Using FLEUR MaX-R8.1 with PBE, we calculated the density of states near the Fermi level, maximum atomic spin moment and degree of spin polarisation near the Fermi level of 8 crystals that contain chromium. The table summarizes the values.

```
crystal  structure  DOS within 0.2 eV of the Fermi level (states/eV per atom)  max. spin moment of an atom (μB)  degree of spin polarisation (%)
CrO2      P4_2/mnm                                                       0.24                              1.92                            100.0
MnCrO4        Cmmm                                                       0.30                              2.39                             77.3
Cr2HF        P-4m2                                                       1.14                              2.42                             64.7
TiCr3N4      Pm-3m                                                       0.51                              2.42                             38.5
ZrCr3N4       R-3m                                                       0.46                              2.57                             36.0
MnCrBi2      P-3m1                                                       0.51                              3.58                             27.7
MnCrAs2      P-3m1                                                       0.63                              2.79                             12.1
Hf2CrN3      P-3m1                                                       0.32                              2.02                             10.3
```

At the upper end of the density of states near the Fermi level values is Cr2HF, with 1.14 states/eV per atom. At the lower end is CrO2, with 0.24 states/eV per atom. The density of states near the Fermi level and the maximum atomic spin moment mostly move in the same direction. A crystal with a higher density of states near the Fermi level usually also has a larger maximum atomic spin moment. One exception: Cr2HF has a higher density of states near the Fermi level than MnCrBi2 (1.14 states/eV per atom against 0.51 states/eV per atom), while the maximum atomic spin moment of Cr2HF is smaller (2.42 μB against 3.58 μB).